# Crystals that contain calcium: band gap and mean nearest-neighbour distance

For 8 crystals that contain calcium we have calculated the band gap and mean nearest-neighbour distance with rMS-RPBEl, using VASP 6.6.1, and the results are collected in the following table.

| crystal | band gap (eV) | mean nearest-neighbour distance (Å) |
|---|---|---|
| CaCuAs (P-62m) | 0.00 | 2.750 |
| CaCuAs (P4/nmm) | 0.00 | 2.715 |
| CaCuAs (P6_3/mmc) | 0.00 | 2.662 |
| CaCuAs (I4_1md) | 0.00 | 2.652 |
| Ca6SiSnO2 (P4/mmm) | 0.19 | 2.616 |
| Ca3SiO (Pm-3m) | 0.31 | 2.583 |
| CaPb3F8 (Pm-3m) | 4.93 | 2.503 |
| CaPbF4 (P4/mmm) | 4.84 | 2.478 |

On the whole, crystals with a larger band gap tend to have a smaller mean nearest-neighbour distance, although the trend is not without exceptions. CaPb3F8 is one case that doesn't fit. Its band gap of 4.93 eV is larger than the 4.84 eV of CaPbF4. Its mean nearest-neighbour distance of 2.503 Å is larger than the 2.478 Å of CaPbF4.